### Calculated formation energy and volume per atom of crystals that contain hafnium

For this entry we calculated the formation energy and volume per atom of 8 crystals that contain hafnium, using PBEsol as implemented in VASP. Unlike the other columns, the mean atomic mass is simply worked out from the formula.

| crystal | mean atomic mass (u) | formation energy (eV/atom) | volume per atom (Å³) |
|---|---|---|---|
| Hf8N5 (P-4m2) | 115.2 | -1.56 | 13.92 |
| ZrHf5Ga2N2 (Cm) | 115.1 | -1.16 | 16.12 |
| HfCoPdSi2 (I-4m2) | 80.0 | -0.75 | 14.15 |
| Hf3Mo2N5 (R-3m) | 79.7 | -1.32 | 10.74 |
| ZrHf2V2S10 (R3m) | 58.0 | -1.01 | 17.93 |
| Zr2HfVS8 (Amm2) | 55.7 | -1.27 | 22.53 |
| HfTi2CN2 (Immm) | 52.4 | -1.63 | 10.29 |
| Li2HfVO4 (P4/mmm) | 38.4 | -2.56 | 9.14 |

The highest formation energy belongs to HfCoPdSi2, with -0.75 eV/atom, and the lowest formation energy to Li2HfVO4, with -2.56 eV/atom. There is a rough trend in the table: a larger volume per atom mostly comes with a higher formation energy.

Take Zr2HfVS8 (volume per atom 22.53 Å³, formation energy -1.27 eV/atom) and HfCoPdSi2 (volume per atom 14.15 Å³, formation energy -0.75 eV/atom). The first has the larger volume per atom, but its formation energy is lower, which goes against the trend. For Hf8N5 the volume per atom is 13.92 Å³ and the formation energy is -1.56 eV/atom. For HfCoPdSi2 the volume per atom is almost the same, 14.15 Å³, but the formation energy is -0.75 eV/atom.